This entry gives net spin moment per atom and volume per atom for 6 crystals that contain oxygen. The values come from PBE+U calculations in VASP. Mean atomic mass comes from the formula alone, not from the calculations.

```json
[
  {"crystal": "MnBSbO5", "structure": "P3_121", "net moment per atom (μB)": 0.21, "mean atomic mass (u)": 33.4, "volume per atom (Å³)": 12.1},
  {"crystal": "Na8CrO6", "structure": "P6_3cm", "net moment per atom (μB)": 0.13, "mean atomic mass (u)": 22.1, "volume per atom (Å³)": 14.9},
  {"crystal": "Ni6CuO8", "structure": "Fm-3m", "net moment per atom (μB)": 0.03, "mean atomic mass (u)": 36.2, "volume per atom (Å³)": 9.8},
  {"crystal": "Sr3V2WO9", "structure": "P6_3/mmc", "net moment per atom (μB)": 0.00, "mean atomic mass (u)": 46.2, "volume per atom (Å³)": 13.2},
  {"crystal": "Cs2Ti3MnO9", "structure": "C2/m", "net moment per atom (μB)": 0.00, "mean atomic mass (u)": 40.6, "volume per atom (Å³)": 16.2},
  {"crystal": "V2Pb3O7", "structure": "Ccce", "net moment per atom (μB)": 0.00, "mean atomic mass (u)": 69.6, "volume per atom (Å³)": 14.1}
]
```

Net spin moment per atom and mean atomic mass tend to move in opposite directions. Where the net spin moment per atom is larger, the mean atomic mass is mostly lower. An example that breaks the trend is MnBSbO5, whose net spin moment per atom of 0.21 μB is larger than the 0.13 μB of Na8CrO6, but whose mean atomic mass of 33.4 u is higher than the 22.1 u of Na8CrO6.